**Crystals of space group C2/m that contain tellurium: band gaps**

Take 7 crystals of space group C2/m that contain tellurium. Their band gaps, as listed below, were obtained from GLLB-SC calculations in GPAW. The structures were relaxed beforehand. That was done with r2SCAN. The mean atomic mass is given by the composition. The calculations do not produce it.

| crystal | band gap (eV) | mean atomic mass (u) |
|---|---|---|
| Pb4Te2SeS | 1.28 | 149.38 |
| Cd3Pb9Te6Se4S2 | 1.13 | 139.48 |
| Pb3TeSe2 | 1.13 | 151.19 |
| CdPb3Te4 | 0.80 | 155.55 |
| Ge4Te3Se | 0.67 | 94.04 |
| Ge3SnTe4 | 0.57 | 105.88 |
| Ge4Te2SeS | 0.54 | 82.09 |

Now compare the band gap with the mean atomic mass. Crystals whose band gap is larger mostly have a higher mean atomic mass too. This is a tendency, not a strict rule. Compare Pb4Te2SeS with CdPb3Te4. The band gap is 1.28 eV for Pb4Te2SeS and 0.80 eV for CdPb3Te4. The mean atomic mass is 149.38 u for Pb4Te2SeS and 155.55 u for CdPb3Te4. So here the trend breaks, since the mean atomic mass of Pb4Te2SeS is lower. Pb4Te2SeS has the largest band gap here, 1.28 eV. Ge4Te2SeS has the smallest, 0.54 eV.